## A table of effective hole mass and band gap for crystals that contain iodine

The table below lists the effective hole mass and band gap of 8 crystals that contain iodine, calculated with r2SCAN in VASP. The crystal structures were relaxed beforehand with another method, rev-vdW-DF2. Unlike the other columns, the mean atomic mass comes from the chemical formula, not from the calculations.

\begin{tabular}{lrrrr}
\hline
crystal & structure & hole mass (mₑ) & mean atomic mass (u) & band gap (eV) \\
\hline
Ba3SnI8 & P3m1 & 1.93 & 128.8 & 1.857 \\
MgPbI4 & R-3m & 0.95 & 123.2 & 1.795 \\
HgSbI2N & Amm2 & 0.85 & 118.0 & 1.535 \\
Ge3SnI8 & P3m1 & 3.29 & 112.6 & 1.856 \\
HgAsI2N & Amm2 & 0.77 & 108.7 & 1.360 \\
Ca3SnI8 & P3m1 & 2.32 & 104.5 & 2.406 \\
NiI2 & R-3m & 0.83 & 104.2 & 0.902 \\
Cd2PI & P3m1 & 0.18 & 95.7 & 0.427 \\
\hline
\end{tabular}

There is a clear tendency in the table. Crystals whose effective hole mass is larger usually have a band gap that is larger. An exception is Ge3SnI8: its effective hole mass is larger than that of Ba3SnI8 (3.29 mₑ against 1.93 mₑ), yet its band gap is smaller (1.856 eV against 1.857 eV). Take the 3 crystals that contain tin. Their mean effective hole mass is 2.51 mₑ, against 0.72 mₑ for the others.